Crystals of space group Imm2, calculated maximum atomic spin moment, Fermi velocity and formation energy

The maximum atomic spin moment, Fermi velocity and formation energy below were calculated for 6 crystals of space group Imm2 with PBEsol, using SIESTA 5.4.2.

| crystal | max. spin moment of an atom (μB) | mean Fermi velocity (×10⁵ m/s) | formation energy (eV/atom) |
|---|---|---|---|
| HfVP2 | 0.00 | 2.06 | -0.994 |
| ZrVN2 | 0.48 | 2.05 | -1.567 |
| HfVN2 | 0.53 | 2.03 | -1.609 |
| Co3Pd | 1.73 | 3.34 | 0.086 |
| FeCoNi | 2.50 | 2.52 | 0.008 |
| FeCoPt | 2.72 | 2.76 | -0.071 |

As Fermi velocity rises, formation energy mostly rises too. FeCoPt and FeCoNi break the pattern. The Fermi velocity of FeCoPt is higher (2.76 ×10⁵ m/s against 2.52 ×10⁵ m/s), but its formation energy is lower (-0.071 eV/atom against 0.008 eV/atom). Of all entries, Co3Pd has the highest Fermi velocity (3.34 ×10⁵ m/s) and HfVN2 the lowest (2.03 ×10⁵ m/s). The 3 entries that contain vanadium average 2.05 ×10⁵ m/s in Fermi velocity, against 2.87 ×10⁵ m/s for all other entries.